## Comparing densities of states near the Fermi level across crystals that contain indium

Below are 14 crystals that contain indium. Their densities of states near the Fermi level come from calculations with LDA (VWN), run in FLEUR MaX-R8.1. Before these calculations, each structure had been relaxed with PBEsol. One column needs no calculation at all. The mean atomic mass comes straight from the chemical formula.

```json
[
  {"crystal": "InAuPd", "structure": "P6_3/mmc", "DOS within 0.2 eV of the Fermi level (states/eV per atom)": 0.328, "mean atomic mass (u)": 139.4},
  {"crystal": "InBi2N3", "structure": "Immm", "DOS within 0.2 eV of the Fermi level (states/eV per atom)": 0.091, "mean atomic mass (u)": 95.8},
  {"crystal": "Li4InAgPb2", "structure": "R-3m", "DOS within 0.2 eV of the Fermi level (states/eV per atom)": 0.326, "mean atomic mass (u)": 83.1},
  {"crystal": "InNi2Sb", "structure": "P2_1", "DOS within 0.2 eV of the Fermi level (states/eV per atom)": 0.496, "mean atomic mass (u)": 88.5},
  {"crystal": "InP", "structure": "rock salt", "DOS within 0.2 eV of the Fermi level (states/eV per atom)": 0.533, "mean atomic mass (u)": 72.9},
  {"crystal": "In2Ag2Sn", "structure": "Cm", "DOS within 0.2 eV of the Fermi level (states/eV per atom)": 0.367, "mean atomic mass (u)": 112.8},
  {"crystal": "AlIn2Sb3", "structure": "P-3m1", "DOS within 0.2 eV of the Fermi level (states/eV per atom)": 0.582, "mean atomic mass (u)": 103.7},
  {"crystal": "InAu2Sn2Pb", "structure": "R3m", "DOS within 0.2 eV of the Fermi level (states/eV per atom)": 0.370, "mean atomic mass (u)": 158.9},
  {"crystal": "Al3InAu2", "structure": "Fmm2", "DOS within 0.2 eV of the Fermi level (states/eV per atom)": 0.355, "mean atomic mass (u)": 98.3},
  {"crystal": "VInAs", "structure": "C2", "DOS within 0.2 eV of the Fermi level (states/eV per atom)": 0.629, "mean atomic mass (u)": 80.2},
  {"crystal": "InNi3AgBi", "structure": "P3m1", "DOS within 0.2 eV of the Fermi level (states/eV per atom)": 0.439, "mean atomic mass (u)": 101.3},
  {"crystal": "InP3", "structure": "R-3m", "DOS within 0.2 eV of the Fermi level (states/eV per atom)": 0.134, "mean atomic mass (u)": 51.9},
  {"crystal": "Zn2GaInNi4", "structure": "Pmmm", "DOS within 0.2 eV of the Fermi level (states/eV per atom)": 0.541, "mean atomic mass (u)": 68.8},
  {"crystal": "Sc3InN", "structure": "Pm-3m", "DOS within 0.2 eV of the Fermi level (states/eV per atom)": 0.459, "mean atomic mass (u)": 52.7}
]
```

The mean atomic mass does not follow the density of states near the Fermi level in any obvious way. Neither one rises or falls with the other across the table. In2Ag2Sn has a density of states near the Fermi level of 0.367 states/eV per atom and InAu2Sn2Pb one of 0.370 states/eV per atom, so the two are nearly equal in this respect. Their mean atomic mass tells a different story: 112.8 u for In2Ag2Sn, 158.9 u for InAu2Sn2Pb.